### Table of computed minimum direct gaps for crystals of space group R3c

The following table presents the minimum direct gaps of 8 crystals of space group R3c, as calculated with rSCAN using VASP. The calculations rest on crystal structures obtained beforehand by relaxation with PBEsol. Unlike the other quantities, the mean atomic mass is determined by the formula alone and was not calculated.

```
crystal  mean atomic mass (u)  minimum direct gap (eV)
LiNbO3                  29.57                      3.9
AlInO3                  37.96                      3.1
ScInO3                  41.55                      3.5
GaInO3                  46.51                      2.4
AlBiO3                  56.79                      3.4
ScBiO3                  60.39                      3.6
BiFeO3                  62.56                      1.8
LaBiO3                  79.18                      3.7
```

No evident connection between the minimum direct gap and the mean atomic mass can be discerned in these data. The minimum direct gap ranges from 1.8 eV for BiFeO3 to 3.9 eV for LiNbO3.